### Calculated values: ionisation energy and band gap of sheets that contain titanium

For 20 sheets that contain titanium, the ionisation energy and band gap given below were calculated with PBE+D3(BJ) using GPAW.

| crystal | form | ionisation energy (eV) | band gap (eV) |
|---|---|---|---|
| TiS3 | single layer | 5.391 | 0.29 |
| TiSnSe4 | 2 layers | 5.492 | 0.00 |
| Hf3TiSe7S | 2 layers | 5.535 | 0.31 |
| ZrTiSnSe6 | single layer | 5.571 | 0.21 |
| TiSn2Se2S4 | single layer | 5.754 | 0.27 |
| HfTiS4 | 2 layers | 6.011 | 0.31 |
| TiWMoS6 | single layer | 6.099 | 0.33 |
| ZrTi2SnS8 | single layer | 6.187 | 0.37 |
| ZrHf2TiS8 | single layer | 6.194 | 0.63 |
| Hf3TiS8 | 3 layers | 6.198 | 0.60 |
| Hf4TiS10 | single layer | 6.209 | 0.65 |
| TiBrN | single layer | 6.237 | 0.62 |
| TiS2 | 3 layers | 6.266 | 0.00 |
| TiSnS4 | single layer | 6.336 | 0.00 |
| Ti2Sn3S10 | 2 layers | 6.350 | 0.76 |
| Zr2HfTiS8 | single layer | 6.428 | 0.79 |
| TiSn4S10 | single layer | 6.463 | 0.67 |
| ZrTiSn2S8 | single layer | 6.591 | 0.86 |
| Ti2CO2 | 3 layers | 6.681 | 0.94 |
| TiNiCl6 | single layer | 6.933 | 1.35 |

Where the band gap is larger, the ionisation energy is usually higher too. One departure from the trend concerns TiWMoS6 and TiSnS4. The band gap is 0.33 eV for TiWMoS6 and 0.00 eV for TiSnS4, while the ionisation energy is 6.099 eV and 6.336 eV respectively, so the ionisation energy of TiWMoS6 is lower. TiNiCl6 shows the highest ionisation energy in the table (6.933 eV), while TiS3 shows the lowest ionisation energy (5.391 eV).